The table below gives the volume per atom, formation energy and lattice parameter c for 9 crystals of space group P-62m that contain indium. All values were obtained from r2SCAN calculations carried out in the unnamed code.

| crystal | volume per atom (Å³) | formation energy (eV/atom) | c (Å) |
|---|---|---|---|
| In5AgTe3 | 30.2 | −0.0265 | 3.59 |
| LaInAu | 25.4 | −0.8695 | 4.30 |
| LaInPd | 24.2 | −0.8940 | 4.23 |
| LaInPt | 24.0 | −1.1085 | 4.19 |
| LaInRh | 23.2 | −0.8116 | 4.12 |
| ThInIr | 22.7 | −0.8750 | 4.04 |
| Mg3ZnIn2 | 21.7 | −0.0406 | 4.69 |
| ThInNi | 21.4 | −0.5259 | 4.15 |
| Ti3In3Ir2 | 17.7 | −0.6211 | 3.03 |

Across the crystals listed, the formation energy gives no reliable indication of the lattice parameter c. With a lattice parameter c of 4.69 Å, Mg3ZnIn2 stands at the upper end of the range, while Ti3In3Ir2, at 3.03 Å, marks the lower end.